## Maximum shift of a host atom and outward shift of the neighbours of point defects in crystals that contain zinc

The following table collects calculated values of the maximum shift of a host atom and outward shift of the neighbours for 17 point defects in crystals that contain zinc. Each value was obtained with PBEsol, as implemented in VASP 6.6.1.

```
crystal	crystal structure	defect	max. shift of a host atom (Å)	mean outward shift of neighbours (Å)
Zn2TeS	R3m	S-on-Te antisite, cell of 28 atoms	0.23	-0.22
Zn3Hg2Te3S2	R3m	S vacancy (next to 4 Hg), cell of 29 atoms	1.87	-0.19
ZnSe	zinc blende	Zn vacancy, cell of 31 atoms	0.16	-0.16
ZnTe	P6_222	Zn vacancy, cell of 23 atoms	0.17	-0.14
Ta2Zn3O8	C2/c	Ta-on-Zn antisite (site 1 of 2), cell of 26 atoms	0.30	-0.06
Zn3SeS2	P3m1	Zn vacancy (next to 4 S), cell of 23 atoms	0.10	-0.05
ZnAl4Pd	R-3m	Pd-on-Zn antisite, cell of 24 atoms	0.04	-0.03
ZnS	P6_3mc	Zn vacancy (site 2 of 2), +1.6% biaxial strain in the (0001) plane, cell of 31 atoms	0.10	-0.03
MgZn4O5	I-4	Mg-on-Zn antisite, cell of 30 atoms	0.02	-0.01
ZrZn2	cubic Laves	Zn-on-Zr antisite, cell of 24 atoms	0.13	0.00
TiZn3	Cu3Au type	Ti-on-Zn antisite, cell of 32 atoms	0.05	0.03
Ti3Zn2O8	R-3m	Zn-on-Ti antisite, cell of 26 atoms	0.19	0.08
Zn2CdO3	P3m1	Cd-on-Zn antisite (site 1 of 4), cell of 36 atoms	0.20	0.19
MgZnO2	P3m1	Zn vacancy (site 1 of 2), cell of 31 atoms	0.37	0.20
KZnBi	P4/nmm	Bi-on-Zn antisite, cell of 24 atoms	0.22	0.21
ZnCuSe2	R3m	Se-on-Cu antisite, cell of 28 atoms	0.24	0.22
MgZn2CdO4	Pm	Mg vacancy, cell of 31 atoms	0.84	0.42
```

- The outward shift of the neighbours ranges from -0.22 Å for the S-on-Te antisite in Zn2TeS to 0.42 Å for the Mg vacancy in MgZn2CdO4.
- The outward shift of the neighbours does not follow the maximum shift of a host atom in any evident way.
- The mean outward shift of the neighbours is -0.18 Å for the 3 crystals that contain tellurium. It is 0.07 Å for all other crystals in the table.